# Table of net spin moment per atom, density of states near the Fermi level and degree of spin polarisation near the Fermi level for crystals that contain palladium

The table below lists the calculated net spin moment per atom, density of states near the Fermi level and degree of spin polarisation near the Fermi level of 11 crystals that contain palladium, obtained with rSCAN in VASP. All geometries come from an earlier relaxation with PBEsol. Mean atomic masses need no calculation of this kind, since they follow from the formula.

| crystal | structure | net moment per atom (μB) | DOS within 0.2 eV of the Fermi level (states/eV per atom) | mean atomic mass (u) | degree of spin polarisation (%) |
|---|---|---|---|---|---|
| AlGaCoPd | P4mm | 0.223 | 0.3 | 65.5 | 9 |
| VNi2Pd3SiGe2 | Pm | 0.259 | 0.5 | 73.4 | 6 |
| Fe2PdPt | Pmmm | 1.723 | 0.6 | 103.3 | 52 |
| FeNiPdPt | P4/mmm | 1.188 | 0.6 | 104.0 | 54 |
| Fe6CoNi2Pd | P4mm | 2.053 | 0.7 | 61.8 | 64 |
| Mn2PdPt | F-43m | 2.166 | 0.7 | 102.8 | 57 |
| Co3Pd3Pt2 | P4mm | 0.968 | 0.7 | 110.8 | 53 |
| Co2NiPd | P2_1/m | 1.183 | 0.8 | 70.7 | 65 |
| Ni2PdPt | Pmmm | 0.602 | 1.1 | 104.7 | 69 |
| FePd2Rh | Heusler | 1.069 | 1.2 | 92.9 | 26 |
| FeCoPd2 | Heusler | 1.442 | 1.6 | 81.9 | 90 |

Of all entries, FeCoPd2 shows the highest density of states near the Fermi level (1.6 states/eV per atom), while AlGaCoPd shows the lowest (0.3 states/eV per atom). Density of states near the Fermi level and degree of spin polarisation near the Fermi level tend to move together here, a higher density of states near the Fermi level mostly coming with a higher degree of spin polarisation near the Fermi level. Compare FePd2Rh with Fe6CoNi2Pd. With 1.2 states/eV per atom against 0.7 states/eV per atom, FePd2Rh has the higher density of states near the Fermi level, and still its degree of spin polarisation near the Fermi level is lower: 26 % against 64 %.